Crystals of space group P1 and their computed band gap and mean nearest-neighbour distance

Below are band gap and mean nearest-neighbour distance of 14 crystals of space group P1. They come from PBEsol calculations run in VASP 6.6.1. The formula of each crystal fixes its mean atomic mass. The calculations play no part in it.

| crystal | band gap (eV) | mean nearest-neighbour distance (Å) | mean atomic mass (u) |
|---|---|---|---|
| ZrHfSiO6 | 4.73 | 1.767 | 43.8 |
| ZrTiSi2O8 | 4.19 | 1.678 | 26.9 |
| Ta3NbN4O4 | 1.73 | 2.018 | 63.0 |
| Si2SnS5O | 1.66 | 2.003 | 39.0 |
| GaInAu2S6 | 1.18 | 2.359 | 77.1 |
| MgZn2SnO4 | 1.14 | 1.992 | 42.2 |
| AlCuS2 | 0.82 | 2.235 | 38.7 |
| ZnHg2PbTe4 | 0.48 | 2.747 | 148.0 |
| AlGa2InSb4 | 0.00 | 2.673 | 96.0 |
| SiSn | 0.00 | 2.490 | 73.4 |
| AlGa10InSb8As4 | 0.00 | 2.546 | 88.0 |
| In4BiAsP2 | 0.00 | 2.604 | 100.6 |
| ZrVTe3S5 | 0.00 | 2.466 | 68.5 |
| PdPt3Te7Se | 0.00 | 2.665 | 138.7 |

Of all entries, ZnHg2PbTe4 has the largest mean nearest-neighbour distance (2.747 Å). ZrTiSi2O8 has the smallest (1.678 Å). On the whole, the mean nearest-neighbour distance follows the mean atomic mass upward. The tendency does not hold for ZrHfSiO6 and AlCuS2. ZrHfSiO6 has a higher mean atomic mass (43.8 u vs. 38.7 u). Its mean nearest-neighbour distance is nonetheless smaller (1.767 Å vs. 2.235 Å).

The band gaps here come from PBEsol. They are usually smaller than measured values.